Crystals that contain carbon and their calculated density, formation energy and mean nearest-neighbour distance

Calculations with PBEsol in Quantum ESPRESSO supply the density, formation energy and mean nearest-neighbour distance of 13 crystals that contain carbon, and these values make up the table below. It should be kept in mind that the mean atomic mass follows from the formula alone and is not a computed result.

| crystal | mean atomic mass (u) | density (g/cm³) | formation energy (eV/atom) | mean nearest-neighbour distance (Å) |
|---|---|---|---|---|
| GeCO4 (P1) | 25 | 3.31 | −1.331 | 1.48 |
| BaC2 (I4/mmm) | 54 | 4.00 | 0.159 | 1.83 |
| W3SiC4 (P-43m) | 78 | 10.73 | 0.491 | 1.93 |
| V2C (Fd-3m) | 38 | 5.88 | −0.438 | 1.99 |
| Mg2MoC2F (P-6m2) | 31 | 4.29 | −0.626 | 2.02 |
| Li2Mg2CO (R3m) | 15 | 2.22 | −0.623 | 2.15 |
| Ta3VC4 (P2_1/m) | 80 | 12.75 | −0.632 | 2.16 |
| HfTa2C3 (Cmcm) | 96 | 14.10 | −0.809 | 2.22 |
| Ti4Ga2CN (P-3m1) | 45 | 5.70 | −1.100 | 2.25 |
| Hf2TaC3 (P-3m1) | 96 | 13.51 | −0.946 | 2.26 |
| Al2Mo4CO (P-3m1) | 58 | 7.56 | −0.314 | 2.31 |
| Hf4Al2CO (P-3m1) | 99 | 10.50 | −1.051 | 2.41 |
| Na6TeC (P-6m2) | 35 | 2.30 | 0.215 | 2.69 |

- A general tendency may be observed here: the higher the density, the higher, as a rule, the mean atomic mass.
- The tendency does not hold in every case. Compare V2C and BaC2: the former has the higher density (5.88 g/cm³ against 4.00 g/cm³), but its mean atomic mass is lower (38 u against 54 u).
- One might expect BaC2, with its heavier atoms, to be the denser of the two. It is not, because each atom takes up more room: 22.35 Å³ as against 10.72 Å³ for V2C. As density equals mean atomic mass divided by volume per atom, this is the whole explanation.